**Crystals that contain cobalt: maximum atomic spin moment, volume per atom and band gap on the k-point mesh**

This table holds calculated values for 11 crystals that contain cobalt. It gives their maximum atomic spin moment, volume per atom and band gap on the k-point mesh. PBE+U in VASP 6.6.1 was used. A gap below 0.1 eV counts as zero. Mean atomic mass is fixed by the formula. It is not an output of the calculations.

```
crystal	structure	mean atomic mass (u)	max. spin moment of an atom (μB)	volume per atom (Å³)	gap on the k-point mesh (eV)
SrV2Co2O8	R-3	33	2.7	12.66	2.44
Fe2CoCu3O6	C2/m	38	4.2	10.49	0.00
NbCoCuO4	P4_122	40	2.7	12.81	0.60
Ti2CdCoO6	Pmc2_1	36	2.7	10.84	2.19
CrTl2CoF7	Imma	59	2.9	16.26	1.67
MgCoAgF6	P-31c	34	3.2	12.58	0.32
Zn2Cr3CoO8	C2/m	34	2.9	10.57	2.00
Gd2Co3Ge5	Ibam	85	6.9	16.66	0.00
KCoNiF6	Imma	30	3.3	15.01	1.37
KCoPtF5	Imma	49	2.8	15.78	0.28
Eu2Co12Ni5	R-3m	69	6.7	12.99	0.00
```

Split the table into the 5 crystals that contain oxygen and the rest. The mean band gap on the k-point mesh is 1.45 eV for the first group and 0.61 eV for the second. The band gap on the k-point mesh and the maximum atomic spin moment tend to move in opposite directions. A larger band gap on the k-point mesh mostly goes with a smaller maximum atomic spin moment. One exception is Zn2Cr3CoO8. It has a larger band gap on the k-point mesh than NbCoCuO4 (2.00 eV against 0.60 eV), but a larger maximum atomic spin moment (2.9 μB against 2.7 μB).